# Calculated bulk modulus and lattice parameter a for crystals with the rock-salt structure

Logged here are 12 crystals with the rock-salt structure with their bulk modulus and lattice parameter a, computed at the WC level using Quantum ESPRESSO.

```
crystal	bulk modulus (GPa)	a (Å)
CsCl	14	6.91
KCl	17	6.27
PbSe	55	6.10
YSb	66	6.12
GeSe	68	5.57
VSe	81	5.22
LaS	90	5.82
YN	171	4.86
GaN	229	4.23
TiN	300	4.21
NbC	318	4.46
VC	326	4.13
```

The lattice parameter a is largest for CsCl (6.91 Å) and smallest for VC (4.13 Å). Lattice parameter a and bulk modulus broadly run against each other here: a larger lattice parameter a usually comes with a lower bulk modulus. YSb goes against this: its lattice parameter a is larger than that of PbSe (6.12 Å against 6.10 Å), yet its bulk modulus is higher (66 GPa against 55 GPa).